Below are Fermi velocity and mean nearest-neighbour distance of 18 crystals that contain gold. The values come from r2SCAN calculations run in VASP.

| crystal | structure | mean Fermi velocity (×10⁵ m/s) | mean nearest-neighbour distance (Å) |
|---|---|---|---|
| AuRh3 | Cmmm | 3.3 | 2.7430 |
| CuAuSnBi | P3m1 | 8.5 | 2.7039 |
| LiAu3 | Cu3Au type | 8.8 | 2.8459 |
| AgAuSeS | R3m | 4.7 | 2.4294 |
| VAu3 | Cu3Au type | 3.4 | 2.8939 |
| Ag2AuSn | P3m1 | 10.6 | 2.8894 |
| Li2GaAu | F-43m | 10.8 | 2.6691 |
| LiAlAu2 | Heusler | 13.6 | 2.7003 |
| Ga2Au | antifluorite | 11.6 | 2.6435 |
| NbAu2 | P6/mmm | 6.2 | 2.7100 |
| Ni2AuSn | Heusler | 7.1 | 2.6565 |
| SrAu2 | P6/mmm | 8.5 | 2.9545 |
| LuInAu2 | Heusler | 9.4 | 2.9749 |
| Li3Au | Fm-3m | 7.7 | 2.6964 |
| MgAgAuSn | F-43m | 9.1 | 2.9240 |
| TiInAu2 | Heusler | 4.4 | 2.8618 |
| Cu2AuSn | F-43m | 12.0 | 2.7489 |
| AuSn | Cmmm | 12.2 | 2.9863 |

No clear link between Fermi velocity and mean nearest-neighbour distance appears in these data. Fermi velocity is highest for LiAlAu2, at 13.6 ×10⁵ m/s, and lowest for AuRh3, at 3.3 ×10⁵ m/s.